Here are density of states near the Fermi level and maximum atomic spin moment for 10 point defects in crystals that contain vanadium. Every value was calculated with LDA, using CP2K. For the structures themselves, a prior relaxation with PBE+D3(BJ) was used.

| crystal | crystal structure | defect | DOS within 0.4 eV of the Fermi level (states/eV per atom) | max. spin moment of an atom (μB) |
|---|---|---|---|---|
| VBiSe4 | P-6m2 | Sn-doped, cell of 24 atoms | 0.61 | 1.17 |
| VMoSe4 | P-6m2 | Cr-doped, cell of 24 atoms | 0.35 | 0.91 |
| VMoTe2S2 | P3m1 | H interstitial, cell of 25 atoms | 0.30 | 0.56 |
| VPBr | P6_3mc | Se-doped, cell of 24 atoms | 0.69 | 0.35 |
| VSe2 | CdI2 type | Cl-doped, cell of 27 atoms | 0.61 | 0.00 |
| ScVTe2Se2 | P-6m2 | Bi-doped, cell of 24 atoms | 0.78 | 0.00 |
| VMoS4 | P-6m2 | I-doped, cell of 24 atoms | 0.37 | 0.00 |
| VMoSe2S2 | P-6m2 | H interstitial, cell of 25 atoms | 0.33 | 0.00 |
| VBiC2 | P3m1 | 25% Zr | 0.39 | 0.00 |
| VBiS4 | P-6m2 | Sn-doped, cell of 24 atoms | 0.67 | 0.00 |

Comparing maximum atomic spin moment with density of states near the Fermi level across the table, I don't see a clear pattern.